Listed below are the calculated density of states near the Fermi level, change in volume per atom and distance to the site's neighbours of 13 point defects in crystals that contain ruthenium. The calculations were done with HSE06 in the unnamed plane-wave code.

<table>
<tr><th>crystal</th><th>crystal structure</th><th>defect</th><th>DOS within 0.4 eV of the Fermi level (states/eV per atom)</th><th>change in volume (%)</th><th>mean distance to neighbours (Å)</th></tr>
<tr><td>NbRu3</td><td>Cu3Au type</td><td>4.17% Co</td><td>0.829</td><td>-0.697</td><td>2.69</td></tr>
<tr><td>VRu</td><td>CsCl type</td><td>Nb-doped, cell of 32 atoms</td><td>0.726</td><td>1.905</td><td>2.78</td></tr>
<tr><td>Ru</td><td>hcp</td><td>Be-doped, cell of 36 atoms</td><td>0.634</td><td>-0.540</td><td>2.65</td></tr>
<tr><td>TiAl5Ru6</td><td>Cmmm</td><td>In-doped, cell of 36 atoms</td><td>0.545</td><td>1.372</td><td>2.66</td></tr>
<tr><td>AlRu</td><td>CsCl type</td><td>Cr-doped, cell of 32 atoms</td><td>0.528</td><td>-0.390</td><td>2.52</td></tr>
<tr><td>Nb3Ru</td><td>P4/mmm</td><td>Mo-doped, cell of 32 atoms</td><td>0.442</td><td>-0.395</td><td>2.75</td></tr>
<tr><td>RuO2</td><td>Pa-3</td><td>12.5% Bi</td><td>0.301</td><td>6.053</td><td>2.22</td></tr>
<tr><td>Al6Ni3PtRu2</td><td>P4/mmm</td><td>16.7% Ge</td><td>0.271</td><td>1.375</td><td>2.80</td></tr>
<tr><td>Ru2B3</td><td>P6_3/mmc</td><td>Ni-doped, cell of 40 atoms</td><td>0.170</td><td>-0.518</td><td>2.12</td></tr>
<tr><td>TiRu</td><td>CsCl type</td><td>Fe-doped, cell of 32 atoms</td><td>0.161</td><td>-0.587</td><td>2.62</td></tr>
<tr><td>Al3Rh2Ru</td><td>P4/mmm</td><td>Pb-doped, cell of 24 atoms</td><td>0.155</td><td>3.323</td><td>2.66</td></tr>
<tr><td>Sr2RuO4</td><td>I4/mmm</td><td>N-doped, cell of 35 atoms</td><td>0.152</td><td>1.654</td><td>1.66</td></tr>
<tr><td>NbAlRu2</td><td>Heusler</td><td>Fe-doped, cell of 32 atoms</td><td>0.023</td><td>-0.648</td><td>2.62</td></tr>
</table>

The density of states near the Fermi level does not follow the change in volume per atom in any obvious way here.